Poisson's ratio, transverse speed of sound and bulk modulus of selected crystals that contain selenium

The following table summarizes calculated Poisson's ratio, transverse speed of sound and bulk modulus for 9 crystals that contain selenium. The calculations employed MACE-MPA-0 as implemented in MACE. The mean atomic mass is not a computed quantity but follows directly from the chemical formula.

```
crystal            Poisson's ratio  transverse speed of sound (km/s)  mean atomic mass (u)  bulk modulus (GPa)
HfW3Se8 (P1)                0.2800                             2.038                113.48                74.6
CsErSe3S (Aem2)             0.3009                             1.797                 94.86                38.4
Zn2SeO (P3m1)               0.3932                             1.754                 56.43                70.9
Pt4Se3S5 (Cm)               0.3210                             1.750                 98.13                55.8
GaCd2CuSe4 (Cm)             0.3435                             1.699                 84.25                43.8
Cu6SbAsSe8 (Amm2)           0.3692                             1.678                 75.61                53.8
In2SeS (P4/mmm)             0.2571                             1.675                 85.17                27.9
Cd6TeSe4S (Cm)              0.3465                             1.615                 95.83                39.7
HfMoTe2Se2 (P2/m)           0.2308                             1.560                114.60                27.3
```

Of all entries, Zn2SeO shows the highest Poisson's ratio, 0.3932, whereas the Poisson's ratio of HfMoTe2Se2, 0.2308, is the lowest. The data indicate an inverse tendency: where the mean atomic mass is higher, the Poisson's ratio is mostly lower. A counterexample is given by Pt4Se3S5 and In2SeS. With a mean atomic mass of 98.13 u, Pt4Se3S5 exceeds In2SeS (85.17 u) in this respect, but its Poisson's ratio, 0.3210, is higher than the 0.2571 found for In2SeS. The mean atomic mass of GaCd2CuSe4 (84.25 u) is close to that of In2SeS (85.17 u), whereas their Poisson's ratio values, 0.3435 and 0.2571, are distinctly different. Calculations of this kind do not establish whether all of these crystals can be synthesised, and some of them exist only as hypothetical structures.